Each row is one of 8 crystals with the fcc structure, and the columns give its density of states near the Fermi level and Fermi velocity as calculated with rSCAN using GPAW. The structures used here come from an earlier relaxation with PBEsol, a different method.

| crystal | DOS within 0.2 eV of the Fermi level (states/eV per atom) | mean Fermi velocity (×10⁵ m/s) |
|---|---|---|
| Pd | 2.007 | 2.977 |
| Ni | 1.248 | 3.542 |
| Hf | 1.321 | 4.822 |
| Cu | 0.281 | 11.585 |
| Zn | 0.297 | 14.080 |
| Au | 0.261 | 14.525 |
| Ag | 0.251 | 14.892 |
| Al | 0.359 | 15.441 |

Compare the Fermi velocity and density of states near the Fermi level columns: a higher Fermi velocity tends to go with a lower density of states near the Fermi level. One pair that goes against it is Al (Fermi velocity 15.441 ×10⁵ m/s, density of states near the Fermi level 0.359 states/eV per atom) and Cu (Fermi velocity 11.585 ×10⁵ m/s, density of states near the Fermi level 0.281 states/eV per atom). Al has the higher Fermi velocity, yet its density of states near the Fermi level is higher. Among these crystals, Pd has the lowest Fermi velocity (2.977 ×10⁵ m/s) and Al the highest (15.441 ×10⁵ m/s).